## Crystals that contain tellurium: computed density of states near the Fermi level and Fermi velocity

For 10 crystals that contain tellurium, the density of states near the Fermi level and Fermi velocity were calculated with LDA using GPAW. The values are given below. The crystal structures had been relaxed beforehand with PBEsol, a different method from the one used here. Unlike the other columns, the mean atomic mass is taken from the formula rather than from the calculations.

```json
[
  {"crystal": "CdNiTeSe", "structure": "R3m", "mean atomic mass (u)": 94.4, "DOS within 0.2 eV of the Fermi level (states/eV per atom)": 1.0, "mean Fermi velocity (×10⁵ m/s)": 3.8},
  {"crystal": "PdTe2", "structure": "CdI2 type", "mean atomic mass (u)": 120.5, "DOS within 0.2 eV of the Fermi level (states/eV per atom)": 0.5, "mean Fermi velocity (×10⁵ m/s)": 6.4},
  {"crystal": "CrAgTeSe", "structure": "R3m", "mean atomic mass (u)": 91.6, "DOS within 0.2 eV of the Fermi level (states/eV per atom)": 0.4, "mean Fermi velocity (×10⁵ m/s)": 3.5},
  {"crystal": "KVTeO", "structure": "Pmm2", "mean atomic mass (u)": 58.4, "DOS within 0.2 eV of the Fermi level (states/eV per atom)": 0.4, "mean Fermi velocity (×10⁵ m/s)": 3.5},
  {"crystal": "Cd2TeSe", "structure": "R-3m", "mean atomic mass (u)": 107.8, "DOS within 0.2 eV of the Fermi level (states/eV per atom)": 0.3, "mean Fermi velocity (×10⁵ m/s)": 4.8},
  {"crystal": "HgPbTeSe", "structure": "R3m", "mean atomic mass (u)": 153.6, "DOS within 0.2 eV of the Fermi level (states/eV per atom)": 0.3, "mean Fermi velocity (×10⁵ m/s)": 5.9},
  {"crystal": "CdSiTeC", "structure": "P3m1", "mean atomic mass (u)": 70.0, "DOS within 0.2 eV of the Fermi level (states/eV per atom)": 0.3, "mean Fermi velocity (×10⁵ m/s)": 3.4},
  {"crystal": "CuAsTe2", "structure": "P-4m2", "mean atomic mass (u)": 98.4, "DOS within 0.2 eV of the Fermi level (states/eV per atom)": 0.3, "mean Fermi velocity (×10⁵ m/s)": 4.1},
  {"crystal": "ZnPbTe2", "structure": "R-3m", "mean atomic mass (u)": 131.9, "DOS within 0.2 eV of the Fermi level (states/eV per atom)": 0.2, "mean Fermi velocity (×10⁵ m/s)": 6.1},
  {"crystal": "AgInTe2", "structure": "P3m1", "mean atomic mass (u)": 119.5, "DOS within 0.2 eV of the Fermi level (states/eV per atom)": 0.2, "mean Fermi velocity (×10⁵ m/s)": 2.9}
]
```

- A higher Fermi velocity mostly goes together with a higher mean atomic mass in this table.
- Exceptions exist, such as CdNiTeSe compared with AgInTe2. The Fermi velocity of CdNiTeSe (3.8 ×10⁵ m/s) is higher than that of AgInTe2 (2.9 ×10⁵ m/s), but its mean atomic mass (94.4 u) is lower than 119.5 u.
- The highest Fermi velocity in the table is found for PdTe2 (6.4 ×10⁵ m/s), and the lowest Fermi velocity for AgInTe2 (2.9 ×10⁵ m/s).